Listed below are the calculated Young's modulus, Debye temperature and maximum zone-centre phonon frequency without LO shift of 9 crystals of two elements. The calculations were done with PET-OMat-S in UPET.

| crystal | Young's modulus (GPa) | elastic Debye temperature (K) | max. phonon at Γ, no LO shift (cm⁻¹) |
|---|---|---|---|
| CaHg (CsCl type) | 46.9 | 174.88 | 122.48 |
| CuAg (Pmmn) | 69.9 | 222.01 | 194.62 |
| RhRu3 (P-6m2) | 390.6 | 490.40 | 263.47 |
| AlNi (P4/mmm) | 190.7 | 511.19 | 293.32 |
| HfCo2 (cubic Laves) | 189.3 | 340.55 | 308.45 |
| Si3Pb2 (C2/m) | 63.3 | 222.60 | 446.39 |
| HfAl2 (cubic Laves) | 204.7 | 428.62 | 493.23 |
| ZrO2 (fluorite) | 273.1 | 615.93 | 545.18 |
| Fe4B3 (C2/c) | 353.8 | 722.60 | 744.84 |

The maximum zone-centre phonon frequency without LO shift ranges from 122.48 cm⁻¹ for CaHg to 744.84 cm⁻¹ for Fe4B3. In most cases, a higher maximum zone-centre phonon frequency without LO shift goes together with a higher Debye temperature. A comparison of Si3Pb2 with RhRu3 runs against this tendency: Si3Pb2 has a higher maximum zone-centre phonon frequency without LO shift (446.39 cm⁻¹ against 263.47 cm⁻¹), and yet its Debye temperature, 222.60 K, is lower than the 490.40 K of RhRu3.